We calculated the minimum direct gaps of 9 crystals that contain oxygen with HSE06+D3(BJ), running the calculations in VASP. The table gathers the results. The structures used here were relaxed beforehand with PBE, another method. One column needs no calculation at all: the mean atomic mass comes straight from the formula.

```
crystal  structure  mean atomic mass (u)  minimum direct gap (eV)
LaBO3       P2_1/m                  39.5                     6.54
CsAu3O2      P-3m1                 126.0                     3.09
GeO2        rutile                  34.9                     3.06
Cs6Br4O       R-3c                 103.0                     2.90
K6Br4O        R-3c                  51.8                     2.85
NaCuO       I4/mmm                  34.2                     2.77
Rb6Br4O       R-3c                  77.1                     2.64
Cu2O         Pn-3m                  47.7                     1.96
Ag2O         Pn-3m                  77.2                     1.12
```

Knowing the minimum direct gap of a crystal in this table tells you little about its mean atomic mass. Of all the crystals listed, LaBO3 has the largest minimum direct gap and Ag2O the smallest minimum direct gap, with 6.54 eV and 1.12 eV. A close match in minimum direct gap does not mean a close match in mean atomic mass. With 2.90 eV and 2.85 eV, Cs6Br4O and K6Br4O are nearly equal in minimum direct gap, yet their mean atomic mass is 103.0 u and 51.8 u.